Density and formation energy for crystals that contain silicon

For 10 crystals that contain silicon, the density and formation energy were calculated in VASP at the PBE level and are listed in the table.

| crystal | structure | density (g/cm³) | formation energy (eV/atom) |
|---|---|---|---|
| Pt4SiGe | C2/m | 15.17 | -0.3779 |
| Sr3EuSi8 | R32 | 3.82 | -0.3754 |
| Si5GeN8 | I-4 | 3.84 | -0.8250 |
| CaLi2SiO4 | I-42m | 2.86 | -2.7053 |
| SiGe3Pb2 | Cm | 6.30 | 0.2136 |
| Si4GeC | P3m1 | 3.11 | 0.3523 |
| ErNiRuSi2 | I-4m2 | 8.04 | -0.8270 |
| NiAgPt2Si4 | Pm | 9.18 | -0.3649 |
| Si2Pb | P-6m2 | 5.43 | 0.3856 |
| Si3GeSn2 | Cm | 4.28 | 0.1162 |

The highest density in the table belongs to Pt4SiGe (15.17 g/cm³), the lowest to CaLi2SiO4 (2.86 g/cm³). In this set, the formation energy does not follow the density in any clear way.